Volume per atom and minimum direct gap of crystals that contain mercury

Below are 8 crystals that contain mercury. We calculated their volume per atom and minimum direct gap with rSCAN, using VASP. The mean atomic mass does not come from the calculations. You can get it from the formula alone.

| crystal | structure | volume per atom (Å³) | mean atomic mass (u) | minimum direct gap (eV) |
|---|---|---|---|---|
| Cd2HgF6 | P-3m1 | 13.468 | 59.9 | 2.516 |
| HgSiPN | P3m1 | 17.253 | 68.4 | 0.341 |
| Zn3HgS4 | P-4m2 | 20.998 | 65.6 | 1.560 |
| Mg3HgS4 | P-4m2 | 23.343 | 50.2 | 2.255 |
| HgPbS2 | R-3m | 23.696 | 118.0 | 1.119 |
| Hg4GeS6 | Cc | 24.356 | 97.0 | 0.603 |
| CdHgSeS | P3m1 | 27.524 | 106.0 | 0.219 |
| HgTe | P3_221 | 32.617 | 164.1 | 0.972 |

Compare the volume per atom and mean atomic mass columns. Mostly, where the volume per atom is larger, the mean atomic mass is higher too. Compare Mg3HgS4 (volume per atom 23.343 Å³, mean atomic mass 50.2 u) with HgSiPN (volume per atom 17.253 Å³, mean atomic mass 68.4 u). Mg3HgS4 has the larger volume per atom, yet the lower mean atomic mass.

For Mg3HgS4 and HgPbS2, the volume per atom is close: 23.343 Å³ versus 23.696 Å³. The mean atomic mass is not close: 50.2 u versus 118.0 u. The volume per atom spans from 13.468 Å³ for Cd2HgF6 to 32.617 Å³ for HgTe.